# Computed distance to the site's neighbours, change in volume per atom and density of states near the Fermi level for a set of cadmium-doped crystals

The table below summarises the distance to the site's neighbours, change in volume per atom and density of states near the Fermi level of 14 cadmium-doped crystals. All values were obtained from PBEsol calculations performed in the unnamed plane-wave code.

```
crystal	crystal structure	defect	mean distance to neighbours (Å)	change in volume (%)	DOS within 0.4 eV of the Fermi level (states/eV per atom)
LiNi2P2	I4/mmm	Cd-doped, cell of 25 atoms	2.9157	1.82	0.49
MoP	WC type	Cd-doped, cell of 36 atoms	2.5648	1.75	0.38
GaFe3	Cu3Au type	Cd-doped, cell of 32 atoms	2.6114	1.51	0.72
PtSi	Pnma	Cd-doped, cell of 32 atoms	2.7378	1.27	0.23
Cu3Ag3Sn2	Pm	Cd-doped, cell of 32 atoms	2.9125	0.87	0.24
AlAgTe2	Pm	Cd-doped, cell of 32 atoms	2.9104	0.82	0.43
CaAl2	cubic Laves	Cd-doped, cell of 48 atoms	2.8472	0.48	0.51
Li7Sn2	Cmmm	Cd-doped, cell of 36 atoms	3.0541	0.42	0.24
ScAl	R-3m	Cd-doped, +4.5% biaxial strain in the (111) plane, cell of 32 atoms	3.0081	0.24	0.60
Ti2In5	P4/mbm	Cd-doped, cell of 28 atoms	3.0188	-0.13	0.70
BaIn9Ir2	P6/mmm	Cd-doped, cell of 24 atoms	3.1304	-0.46	0.24
In	I4/mmm	Cd-doped, cell of 27 atoms	3.2834	-0.47	0.43
YSc4N5	I4/mmm	Cd-doped, cell of 50 atoms	2.3739	-0.52	0.12
Ag5HgSn2	Pm	Cd-doped, cell of 32 atoms	2.9589	-0.85	0.25
```

- Across the table, the density of states near the Fermi level spans from 0.12 states/eV per atom in Cd-doped YSc4N5 up to 0.72 states/eV per atom in Cd-doped GaFe3.
- Within this set, the change in volume per atom shows no evident dependence on the density of states near the Fermi level.
- The 3 crystals that contain tin have a mean density of states near the Fermi level of 0.24 states/eV per atom, compared with 0.44 states/eV per atom for the remainder.